Table of elastic constant C11, Debye temperature and formation energy for crystals of space group P4mm that contain iridium

MACE was used with MACE-MPA-0 to calculate the elastic constant C11, Debye temperature and formation energy of the 7 crystals of space group P4mm that contain iridium tabulated below. Please note that the mean atomic mass is fixed by the formula alone and is not one of the calculated quantities.

```
crystal     mean atomic mass (u)  C11 (GPa)  elastic Debye temperature (K)  formation energy (eV/atom)
Al3NiIrRu                     72        330                          482.6                      -0.783
TiTaNbIr9                    171        582                          435.0                      -0.666
TiIr3Ru3Mo                   128        476                          449.1                      -0.313
VIrRuGe                      104        351                          326.7                      -0.262
TiIrRuW                      131        225                          268.3                      -0.222
Al9CuAgIr                     51        154                          241.6                      -0.148
MnFe7Ni5Ir                    67        316                          451.5                      -0.010
```

Sorting the table by formation energy shows that the elastic constant C11 is mostly lower where the formation energy is higher, though not in every case. TiIr3Ru3Mo and Al3NiIrRu go against this tendency. The formation energy of TiIr3Ru3Mo is higher (-0.313 eV/atom compared with -0.783 eV/atom), but its elastic constant C11, at 476 GPa, is higher than the 330 GPa of Al3NiIrRu. Averaged over the 3 entries that contain titanium, the elastic constant C11 is 428 GPa, compared with 288 GPa for the rest. At 582 GPa, the elastic constant C11 of TiTaNbIr9 is the highest in the table, whereas that of Al9CuAgIr, at 154 GPa, is the lowest.